Here are 16 crystals that contain niobium with their elastic constant C44, Young's modulus and bulk modulus. Every value comes from a MACE-MPA-0 calculation in MACE.

| crystal | structure | C44 (GPa) | Young's modulus (GPa) | bulk modulus (GPa) |
|---|---|---|---|---|
| YNbBe2Si2 | P-3m1 | 135 | 255.9 | 125.44 |
| Nb7W | Im-3m | 7 | 69.2 | 192.18 |
| ZrNbWN3 | I4mm | 67 | 289.0 | 335.20 |
| HfTiNbN3 | I4mm | 74 | 289.8 | 269.18 |
| Nb3Cd | Pm-3n | 45 | 133.7 | 119.48 |
| Ba2ZrNbO6 | Fm-3m | 65 | 194.0 | 150.07 |
| TiNbS4 | P-4m2 | 2 | 31.6 | 105.21 |
| Sr2ZrNbO6 | P4/m | 66 | 193.0 | 146.48 |
| NbV2B2C | P-3m1 | 204 | 389.4 | 282.01 |
| ZrHfNb2N4 | P3m1 | 166 | 443.5 | 315.16 |
| Ba2TiNbO6 | P4/mmm | 85 | 221.7 | 158.01 |
| NbMoN2 | P321 | 64 | 115.7 | 314.25 |
| Ta5Nb3C8 | R-3m | 232 | 512.7 | 364.89 |
| NbAl5 | R-3c | 84 | 188.0 | 129.24 |
| Na2TaNbO6 | P4/m | 80 | 240.6 | 131.84 |
| RbKNb2O6 | P4mm | 28 | 55.8 | 41.72 |

The highest Young's modulus belongs to Ta5Nb3C8, at 512.7 GPa, and the lowest Young's modulus to TiNbS4, at 31.6 GPa. On the whole, the crystals with a higher elastic constant C44 are also the ones with a higher Young's modulus. The trend fails for Ba2TiNbO6 and ZrNbWN3. Ba2TiNbO6 leads in elastic constant C44, 85 GPa to 67 GPa, and yet its Young's modulus of 221.7 GPa is lower than the 289.0 GPa of ZrNbWN3.